# Calculated density and volume per atom for crystals that contain sulfur

Using VASP with PBEsol, we calculated the density and volume per atom for 20 crystals that contain sulfur. The table shows what came out. The column with the mean atomic mass needs no calculation, since the formula fixes it.

```
crystal    structure  mean atomic mass (u)  density (g/cm³)  volume per atom (Å³)
NaS        rock salt                  27.5             2.09                 21.84
Ti3VS6           R-3                  38.7             3.89                 16.51
MgSnS2          Pmm2                  51.8             4.11                 20.92
TiCrAgS4        Imma                  48.0             4.33                 18.39
Zn6SeS5        P-4m2                  52.6             4.43                 19.74
InPS2          P-6m2                  52.5             4.44                 19.62
CuS           P6_3mc                  47.8             4.71                 16.87
ZnCd3S4        P-4m2                  66.4             4.73                 23.31
Zn4CdTeS4         Cm                  63.0             4.76                 21.96
MgCd2Te2S      I-4m2                  89.4             4.86                 30.53
Ge3Sn2S5        C2/m                  61.6             4.89                 20.91
TaCrS4          Cmmm                  60.2             5.43                 18.41
CdSn3S4        Pm-3m                  74.6             5.47                 22.64
NbPS            Immm                  52.0             5.48                 15.76
RhMoS2O2        Cmmm                  49.2             5.86                 13.92
Cu2TeS         I-42d                  71.7             5.88                 20.23
Sn5Se3S2        C2/m                  89.5             5.89                 25.22
GePb2S3         P3m1                  97.2             6.92                 23.31
Nb4BCS2        P-3m1                  57.3             7.01                 13.57
Hf4BS2N        P-3m1                 100.4            11.41                 14.61
```

The density spans from 2.09 g/cm³ for NaS to 11.41 g/cm³ for Hf4BS2N. On the whole, the density goes up with the mean atomic mass: where the mean atomic mass is higher, the density tends to be higher too. The tendency does not hold everywhere. Compare ZnCd3S4 and RhMoS2O2: the mean atomic mass is 66.4 u for ZnCd3S4 and 49.2 u for RhMoS2O2, while the density is 4.73 g/cm³ for ZnCd3S4 and 5.86 g/cm³ for RhMoS2O2, so the density of ZnCd3S4 is lower. The lower density of ZnCd3S4 compared with RhMoS2O2 comes from the space its atoms occupy. Its volume per atom is 23.31 Å³, against 13.92 Å³ for RhMoS2O2, and since density is the mean atomic mass over the volume per atom, this outweighs the heavier atoms of ZnCd3S4.